The table lists distance to the site's neighbours and change in volume per atom for 7 point defects in crystals that contain mercury. All values were calculated with LDA in VASP.

| crystal | crystal structure | defect | mean distance to neighbours (Å) | change in volume (%) |
|---|---|---|---|---|
| CdHgS2 | Cm | 16.7% Cl | 2.7687 | 4.67 |
| HgCdTe2 | P3m1 | In-doped, cell of 36 atoms | 2.8239 | 0.75 |
| Li4HgRh2Si | R3m | In-doped, cell of 32 atoms | 2.6644 | 2.85 |
| HgZnTe2 | R3m | Sb-doped, cell of 28 atoms | 2.9592 | 3.00 |
| Zn3CdHg2Te6 | P3m1 | Al-doped, cell of 36 atoms | 2.6916 | 1.02 |
| HgPbTeS | R3m | Zn-doped, cell of 32 atoms | 2.6213 | -1.37 |
| ZnHgTeSe | R3m | 14.3% Au | 2.6161 | -1.58 |

The change in volume per atom and the distance to the site's neighbours tend to rise together. In-doped Li4HgRh2Si and In-doped HgCdTe2 go against the tendency. The change in volume per atom is larger for In-doped Li4HgRh2Si, at 2.85 % against 0.75 %. Its distance to the site's neighbours is still smaller, at 2.6644 Å against 2.8239 Å. CdHgS2 with 16.7% Cl has the largest change in volume per atom in the table, at 4.67 %. ZnHgTeSe with 14.3% Au has the smallest, at -1.58 %.